Calculated formation energy, density and mean nearest-neighbour distance of crystals of space group R-3m that contain carbon

For 9 crystals of space group R-3m that contain carbon, the formation energy, density and mean nearest-neighbour distance were calculated with PBE, using Quantum ESPRESSO 7.5. The table collects the results. The column of mean atomic masses is derived from the formulas rather than computed.

```
crystal	formation energy (eV/atom)	density (g/cm³)	mean nearest-neighbour distance (Å)	mean atomic mass (u)
Hf4WC5	-0.79	13.16	2.2804	95.79
Ta2Nb3C5	-0.63	10.35	2.2333	70.07
ScTaC2	-0.76	8.84	2.2506	62.48
Nb4WC5	-0.45	9.21	2.2194	61.55
Zr2Nb2WC5	-0.58	8.66	2.2550	61.22
HfNb4C5	-0.70	8.79	2.2496	61.02
Zr4WC5	-0.73	8.14	2.2992	60.88
Ti4WC5	-0.74	7.08	2.1627	43.54
Nb3Al4C6	-0.31	5.15	2.0733	35.29
```

In general, the mean atomic mass is higher where the density is higher, though not in every case. Compare Nb4WC5 with ScTaC2: a higher density for Nb4WC5 (9.21 g/cm³ against 8.84 g/cm³) comes with a lower mean atomic mass (61.55 u against 62.48 u). ScTaC2 is less dense than Nb4WC5 although its atoms are heavier. The reason is volume: each atom of ScTaC2 takes up 11.7 Å³, against 11.1 Å³ for Nb4WC5. Density is mean atomic mass over volume per atom, so the extra room outweighs the extra mass. Of all entries, Hf4WC5 shows the highest density and Nb3Al4C6 the lowest density.